Crystals that contain platinum: volume per atom and net spin moment per atom

This table covers 10 crystals that contain platinum. It shows volume per atom and net spin moment per atom. These were computed with PBE+U, using VASP 6.6.1. The mean atomic mass does not depend on the method. It follows from the formula.

```
crystal	volume per atom (Å³)	mean atomic mass (u)	net moment per atom (μB)
GdPtGe (Pnma)	20.2	142	2.394
GdPt2C (P6_222)	16.7	140	1.773
GdPt3IrAs6 (C2/c)	19.8	126	0.640
NaCoPtF6 (P4_2nm)	13.4	43	0.222
La5Gd2Pt16 (I-42m)	20.7	180	0.625
CrAgPtF6 (P31c)	14.0	52	0.000
Ca3VPtO6 (R-3c)	12.7	42	0.000
Gd3Pt4Ge4 (I-43m)	21.1	140	1.989
Eu2Sc2Pt7Si2 (Pbam)	18.2	140	1.089
RbVPtF6 (Imma)	17.1	49	0.000
```

- Crystals with a higher mean atomic mass mostly have a larger net spin moment per atom as well.
- Compare La5Gd2Pt16 with GdPt2C. La5Gd2Pt16 has the higher mean atomic mass: 180 u against 140 u. Its net spin moment per atom is smaller, though: 0.625 μB against 1.773 μB.
- The mean atomic mass of GdPtGe is 142 u. For Eu2Sc2Pt7Si2, it is 140 u, nearly the same. But the net spin moment per atom values are 2.394 μB and 1.089 μB.
- Split the table in two. The 5 crystals that contain gadolinium have a mean net spin moment per atom of 1.484 μB. The rest have a mean of 0.262 μB.